Results: density of states near the Fermi level and mean nearest-neighbour distance for films with (010) faces

Below are the density of states near the Fermi level and mean nearest-neighbour distance for 9 films with (010) faces. All values are my own calculations, done with revPBE in SIESTA.

```json
[
  {"crystal": "Nb2CoW2Mo(010)", "crystal structure": "–", "film": "9 Å, Co at the surface", "DOS within 0.2 eV of the Fermi level (states/eV per atom)": 1.0, "mean nearest-neighbour distance (Å)": 2.6675},
  {"crystal": "Y2AlSi2Sn(010)", "crystal structure": "C2/m", "film": "8.3 Å", "DOS within 0.2 eV of the Fermi level (states/eV per atom)": 0.4, "mean nearest-neighbour distance (Å)": 2.7584},
  {"crystal": "TaNb2W2Mo(010)", "crystal structure": "–", "film": "9 Å, Ta at the surface", "DOS within 0.2 eV of the Fermi level (states/eV per atom)": 0.8, "mean nearest-neighbour distance (Å)": 2.7413},
  {"crystal": "Ti3Sn3S2O10(010)", "crystal structure": "–", "film": "10 Å, S at the surface", "DOS within 0.2 eV of the Fermi level (states/eV per atom)": 0.1, "mean nearest-neighbour distance (Å)": 2.0556},
  {"crystal": "Cu2AgSn(010)", "crystal structure": "P2_1/m", "film": "4.5 Å", "DOS within 0.2 eV of the Fermi level (states/eV per atom)": 0.6, "mean nearest-neighbour distance (Å)": 2.7135},
  {"crystal": "TiVSi4(010)", "crystal structure": "Amm2", "film": "5.2 Å", "DOS within 0.2 eV of the Fermi level (states/eV per atom)": 0.7, "mean nearest-neighbour distance (Å)": 2.4936},
  {"crystal": "Nb2W2MoSi(010)", "crystal structure": "–", "film": "9 Å, Si at the surface", "DOS within 0.2 eV of the Fermi level (states/eV per atom)": 0.8, "mean nearest-neighbour distance (Å)": 2.6962},
  {"crystal": "NbWMo(010)", "crystal structure": "–", "film": "9 Å, Mo at the surface", "DOS within 0.2 eV of the Fermi level (states/eV per atom)": 0.9, "mean nearest-neighbour distance (Å)": 2.7379},
  {"crystal": "TiMo(010)", "crystal structure": "Cmmm", "film": "11.6 Å", "DOS within 0.2 eV of the Fermi level (states/eV per atom)": 1.2, "mean nearest-neighbour distance (Å)": 2.7007}
]
```

There is no clear tendency linking mean nearest-neighbour distance and density of states near the Fermi level among these entries. For Y2AlSi2Sn(010) I get a mean nearest-neighbour distance of 2.7584 Å and for NbWMo(010) one of 2.7379 Å, so nearly the same. Their densities of states near the Fermi level, 0.4 states/eV per atom and 0.9 states/eV per atom, are clearly apart. I split the table: the 3 crystals that contain tin average 0.4 states/eV per atom in density of states near the Fermi level, the remaining ones 0.9 states/eV per atom. I get the highest density of states near the Fermi level for TiMo(010), at 1.2 states/eV per atom, and the lowest density of states near the Fermi level for Ti3Sn3S2O10(010), at 0.1 states/eV per atom.